For 9 crystals of three elements we calculated the band gaps with RPBE+D3 in GPAW, and the results are in the table below. All geometries were relaxed with PBE+D3(BJ) beforehand. The mean atomic mass column is taken from the formula rather than from the calculations.

```
crystal           band gap (eV)  mean atomic mass (u)
BiSbSe3 (R-3m)            0.000                113.53
AuSbS2 (P4mm)             0.000                 95.71
In4Se3S (Pmn2_1)          0.596                 91.03
In8Se5S3 (P3m1)           0.559                 88.10
In2SeS (P3m1)             0.618                 85.17
CuSbS2 (Pnma)             0.641                 62.36
SiPbCl6 (C2)              3.571                 56.00
Al2SeS (P-3m1)            1.286                 41.25
MgZnCl4 (P2/m)            4.543                 38.58
```

On the whole, the mean atomic mass and the band gap move in opposite directions: a higher mean atomic mass tends to come with a smaller band gap. In4Se3S and In8Se5S3 go the other way. Although the mean atomic mass of In4Se3S (91.03 u) is higher than that of In8Se5S3 (88.10 u), the band gap of In4Se3S (0.596 eV) is larger than that of In8Se5S3 (0.559 eV). The mean band gap is 0.617 eV for the 6 crystals that contain sulfur and 2.705 eV for all other crystals in the table.

With RPBE+D3, calculated band gaps usually come out below measured ones.